### Calculated surface energy, mean nearest-neighbour distance, band gap and work function for a set of films with (111) faces

Below are 8 films with (111) faces with their surface energy, mean nearest-neighbour distance, band gap and work function. The values were calculated with r2SCAN, using GPAW.

\begin{tabular}{lrrrrrr}
\hline
crystal & crystal structure & film & surface energy (J/m²) & mean nearest-neighbour distance (Å) & band gap (eV) & work function (eV) \\
\hline
Al(111) & fcc & 4.7 Å & 0.900 & 2.825 & 0.00 & 4.2 \\
Rh(111) & fcc & 6.6 Å & 2.158 & 2.652 & 0.00 & 5.0 \\
YIn3(111) & Cu3Au type & 7.9 Å & 0.788 & 3.184 & 0.00 & 4.0 \\
Al2Au(111) & antifluorite & 13.9 Å & 1.198 & 2.582 & 0.00 & 4.4 \\
Ge(111) & Pm-3m & 7.7 Å & 0.675 & 2.556 & 0.00 & 4.8 \\
InAg3(111) & Cu3Au type & 4.8 Å & 0.658 & 2.958 & 0.00 & 4.3 \\
Ba(111) & fcc & 7.1 Å & 0.306 & 4.401 & 0.00 & 2.3 \\
CoSi2(111) & fluorite & 15.3 Å & 1.640 & 2.295 & 0.00 & 5.2 \\
\hline
\end{tabular}

The surface energy is highest for Rh(111) (2.158 J/m²) and lowest for Ba(111) (0.306 J/m²). As a tendency, a higher surface energy goes with a larger work function. Compare Al(111) with Ge(111): surface energy 0.900 J/m² against 0.675 J/m², work function 4.2 eV against 4.8 eV. The surface energy of Al(111) is higher, and still its work function is smaller. YIn3(111) and InAg3(111) do not fit the tendency either. With 0.788 J/m², the surface energy of YIn3(111) is higher than the 0.658 J/m² of InAg3(111), but the work function of YIn3(111) is smaller, at 4.0 eV against 4.3 eV.